### Films with (001) faces that contain iridium: density of states near the Fermi level and work function

The following values of density of states near the Fermi level and work function were calculated for 6 films with (001) faces that contain iridium with r2SCAN, using VASP. The geometries used here had been relaxed with PBEsol.

```
crystal        crystal structure                     film  DOS within 0.2 eV of the Fermi level (states/eV per atom)  work function (eV)
IrTe2(001)                  C2/m                    8.8 Å                                                       0.29               4.629
Ni3IrSi4(001)                  –  11 Å, Ir at the surface                                                       0.34               4.735
IrSi(001)                   Pnma                   12.5 Å                                                       0.43               4.878
IrWO4(001)                P2_1/c                    5.2 Å                                                       0.56               6.113
Co2PtIr(001)                   –   9 Å, Ir at the surface                                                       0.92               5.100
Ir(001)                      fcc                    3.8 Å                                                       1.85               5.812
```

- At 6.113 eV, the work function of IrWO4(001) is the largest in the set. That of IrTe2(001), 4.629 eV, is the smallest.
- The work function is mostly larger where the density of states near the Fermi level is higher, though not in every case.
- The tendency does not hold for Co2PtIr(001) and IrWO4(001). The density of states near the Fermi level of Co2PtIr(001) is higher, 0.92 states/eV per atom against 0.56 states/eV per atom, but its work function, 5.100 eV, is smaller than that of IrWO4(001), 6.113 eV.